Computed lattice parameter a, elastic constant C12, elastic constant C44 and elastic constant C11 in crystals of the CsCl type

Here I collect 12 crystals of the CsCl type together with their lattice parameter a, elastic constant C12, elastic constant C44 and elastic constant C11. All values come from my own MACE-MPA-0 calculations in MACE 0.3.16.

| crystal | a (Å) | C12 (GPa) | C44 (GPa) | C11 (GPa) |
|---|---|---|---|---|
| InSb | 3.7939 | 48 | 7 | 33.06 |
| LiIn | 3.3935 | 22 | 32 | 39.88 |
| CaIn | 3.8685 | 23 | 31 | 47.39 |
| MgSc | 3.5938 | 41 | 50 | 68.63 |
| MnCd | 3.2791 | 78 | 71 | 74.55 |
| TiAg | 3.2883 | 98 | 67 | 108.81 |
| YAu | 3.6089 | 61 | 33 | 126.48 |
| TiNi | 3.0166 | 135 | 46 | 146.65 |
| PtSi | 3.0704 | 201 | 3 | 176.06 |
| CoGe | 2.8791 | 167 | 36 | 214.93 |
| CoSi | 2.7506 | 246 | 117 | 297.83 |
| NbMo | 3.2334 | 146 | 38 | 470.34 |

Where the lattice parameter a is larger, the elastic constant C12 is mostly lower. I would point to InSb and LiIn as a case that goes against this. Although InSb has the larger lattice parameter a (3.7939 Å, compared with 3.3935 Å), its elastic constant C12 (48 GPa) is higher than that of LiIn (22 GPa). If we sort the table by lattice parameter a, CoSi comes at one end with 2.7506 Å and CaIn at the other with 3.8685 Å. The mean lattice parameter a is 3.6853 Å for the 3 crystals that contain indium and 3.1911 Å for all others.